For 9 point defects in crystals that contain platinum, change in volume per atom and density of states near the Fermi level were calculated with PBE, using VASP. The table gives the results.

```
crystal    crystal structure                                                             defect  change in volume (%)  DOS within 0.4 eV of the Fermi level (states/eV per atom)
Al4CuPt                 Cmme                                         In-doped, cell of 36 atoms                 1.325                                                      0.380
Fe5Ni4Pt                P2/m                                                             25% Cu                 1.006                                                      0.771
LiMg2Pt                 R-3m  In-doped, +2% biaxial strain in the (111) plane, cell of 32 atoms                 0.869                                                      0.353
LiPt2            cubic Laves                                         Cd-doped, cell of 24 atoms                 0.694                                                      0.391
Al2Ni3Pt3               Pmmm                  12.5% Fe, +2.4% biaxial strain in the (001) plane                −0.042                                                      0.752
NiPt4Si5                P3m1                                         Pd-doped, cell of 30 atoms                −0.073                                                      0.365
LaPt5                 P6/mmm                                                           3.33% Cu                −0.438                                                      0.666
LiPt7                  Fm-3m                                         Ni-doped, cell of 32 atoms                −0.875                                                      1.048
Li2PtSb                F-43m                                         Si-doped, cell of 32 atoms                −2.135                                                      0.306
```

No clear link between density of states near the Fermi level and change in volume per atom appears here. 1.048 states/eV per atom for Ni-doped LiPt7 is the highest density of states near the Fermi level listed. The lowest is 0.306 states/eV per atom, for Si-doped Li2PtSb.